### Density and volume per atom of crystals of space group P2_13

Calculations with PET-OMat-S in UPET 0.3.1 yielded the density and volume per atom of 10 crystals of space group P2_13, which are listed below.

```
crystal  density (g/cm³)  volume per atom (Å³)
AlCo                5.88                12.123
VGe                 7.04                14.563
MnGa                7.40                13.987
HfSO                8.16                15.375
BaPtGe              8.31                26.968
BaPtBi              9.03                33.200
RhGe                9.78                14.900
PtSnSe             10.12                21.490
BeAu               13.15                13.001
OsSi               13.16                13.778
```

The highest density in the table is that of OsSi, at 13.16 g/cm³, whereas AlCo, at 5.88 g/cm³, has the lowest. The volume per atom and the density appear to be unrelated in this table. Density follows directly from two quantities, the mean atomic mass and the volume per atom, as their ratio. When these are expressed in u and Å³, respectively, the factor 1.6605 converts the ratio to g/cm³.